**Calculated band gaps for crystals of four elements**

Logged here are 10 crystals of four elements with their band gaps, computed at the r2SCAN0 level using VASP 6.6.1. The geometries used here come from an earlier relaxation with r2SCAN. The mean atomic mass given in the table is simply taken from the formula of each crystal.

```
crystal     structure  band gap (eV)  mean atomic mass (u)
GaCuHg2S4         I-4            1.9                  82.8
Cu2ZnSnSe4        I-4            1.6                  78.4
BaSn2PbO6      P4/mmm            4.0                  67.8
TiCu2HgS4       I-42m            2.1                  63.0
BaZr2PbO6      P4/mmm            5.7                  62.3
CsRb3Ga4S8         C2            5.2                  57.8
Hf2GeSnO8        Immm            4.9                  56.4
Hf2GeSnO8        Pmmm            4.9                  56.4
LuSc2AlO6       P-6m2            6.4                  38.8
ScAlBN3          P3m1            4.8                  20.8
```

For band gap, the extremes are LuSc2AlO6 at 6.4 eV and Cu2ZnSnSe4 at 1.6 eV, the former being the largest and the latter the smallest in the set. Where the mean atomic mass is higher, the band gap is mostly smaller, though not in every case. Compare BaZr2PbO6 and ScAlBN3. Although BaZr2PbO6 has the higher mean atomic mass (62.3 u, with 20.8 u for ScAlBN3), its band gap is larger, at 5.7 eV against 4.8 eV. With a mean atomic mass of 63.0 u, TiCu2HgS4 is very near BaZr2PbO6 at 62.3 u. The band gap is another matter: 2.1 eV against 5.7 eV. Splitting the table, the 3 crystals that contain copper average 1.9 eV in band gap, and the rest average 5.1 eV.